This entry collects calculated values of the work function and density of states near the Fermi level for 10 films with (10-10) faces that contain tin. All calculations were carried out in GPAW at the PBE level.

| crystal | crystal structure | film | work function (eV) | DOS within 0.2 eV of the Fermi level (states/eV per atom) |
|---|---|---|---|---|
| Na2AgSn(10-10) | P6_3/mmc | 12.6 Å | 3.0 | 0.52 |
| Li2MgAu2Sn(10-10) | – | 8 Å, Mg at the surface | 4.0 | 0.36 |
| ZnPtSn2(10-10) | P-3m1 | 7.6 Å | 4.2 | 0.61 |
| CuAu5Sn6(10-10) | P-3m1 | 11.4 Å | 4.3 | 0.51 |
| CoSn(10-10) | P6/mmm | 6.1 Å | 4.3 | 1.21 |
| Y2AlAu2Sn(10-10) | – | 8 Å, Al at the surface | 4.3 | 0.55 |
| CuAuSn2(10-10) | P-3m1 | 3.7 Å | 4.3 | 0.57 |
| Pt3SnSb2(10-10) | – | 11 Å, Sn at the surface | 4.4 | 0.46 |
| Y2GaAu2Sn(10-10) | – | 8 Å, Ga at the surface | 4.4 | 0.57 |
| YAuSn(10-10) | – | 8 Å, Sn at the surface | 4.5 | 0.53 |

Within this table, the work function and the density of states near the Fermi level show no clear relation to each other. At the upper end of the density of states near the Fermi level values stands CoSn(10-10), with 1.21 states/eV per atom. At the lower end stands Li2MgAu2Sn(10-10), with 0.36 states/eV per atom.